### Calculated density of states near the Fermi level, mean nearest-neighbour distance and work function of films with (111) faces

The table below lists the density of states near the Fermi level, mean nearest-neighbour distance and work function of 14 films with (111) faces, calculated with PBE in Quantum ESPRESSO.

| crystal | crystal structure | film | DOS within 0.2 eV of the Fermi level (states/eV per atom) | mean nearest-neighbour distance (Å) | work function (eV) |
|---|---|---|---|---|---|
| TiCo2Si3(111) | – | 12 Å, Ti at the surface | 0.8 | 2.3145 | 3.0 |
| Al(111) | – | 12 Å, Al at the surface | 0.5 | 2.8582 | 4.1 |
| Ag(111) | – | 10 Å, Ag at the surface | 0.3 | 2.9184 | 4.4 |
| Rh2Ir4P3(111) | – | 10 Å, Rh at the surface | 0.4 | 2.3998 | 4.5 |
| ZrIr3(111) | – | 9 Å, Ir at the surface | 1.1 | 2.7480 | 4.7 |
| AuW3(111) | – | 7 Å, Au at the surface | 0.9 | 2.6280 | 4.8 |
| Co(111) | fcc | 8.1 Å | 0.8 | 2.4296 | 5.0 |
| FeSi2(111) | fluorite | 6.2 Å | 0.8 | 2.2874 | 5.1 |
| Co3W(111) | Cu3Au type | 6.2 Å | 1.2 | 2.4968 | 5.1 |
| Au(111) | fcc | 7.2 Å | 0.3 | 2.9354 | 5.2 |
| Pd(111) | fcc | 9.1 Å | 2.3 | 2.7852 | 5.3 |
| PtRh(111) | – | 9 Å, Pt at the surface | 1.6 | 2.6744 | 5.5 |
| NiPt3(111) | Cu3Au type | 6.7 Å | 1.8 | 2.6983 | 5.5 |
| PdPt3(111) | Cu3Au type | 4.6 Å | 2.2 | 2.7611 | 5.5 |

The mean nearest-neighbour distance does not follow the work function in any clear way here. The mean nearest-neighbour distance is largest for Au(111) and smallest for FeSi2(111), with values of 2.9354 Å and 2.2874 Å.